## Computed density of states near the Fermi level and mean nearest-neighbour distance of crystals of four elements

The density of states near the Fermi level and mean nearest-neighbour distance shown in the table for 7 crystals of four elements are not measured but computed, using rev-vdW-DF2 as implemented in CP2K.

| crystal | DOS within 0.2 eV of the Fermi level (states/eV per atom) | mean nearest-neighbour distance (Å) |
|---|---|---|
| CaYAsS (P4/mmm) | 0.03 | 2.88 |
| Cd3SnTe2Se2 (P4mm) | 0.25 | 2.91 |
| ZrHfNbN3 (Imm2) | 0.31 | 2.22 |
| TiTa2CN2 (Amm2) | 0.47 | 2.08 |
| VSbAs2F2 (P-6m2) | 0.54 | 2.55 |
| TiCu2AgMo (I4mm) | 0.94 | 2.70 |
| WMoBi2I2 (P-6m2) | 1.27 | 2.90 |

The two ends of the table in mean nearest-neighbour distance are Cd3SnTe2Se2, with 2.91 Å, and TiTa2CN2, with 2.08 Å, the former having the largest mean nearest-neighbour distance and the latter the smallest mean nearest-neighbour distance. Knowing the mean nearest-neighbour distance of a crystal in this table tells us little about its density of states near the Fermi level, since the two are not related in any evident way. Cd3SnTe2Se2 and WMoBi2I2 have nearly the same mean nearest-neighbour distance, 2.91 Å and 2.90 Å, yet their density of states near the Fermi level differs clearly, at 0.25 states/eV per atom and 1.27 states/eV per atom respectively.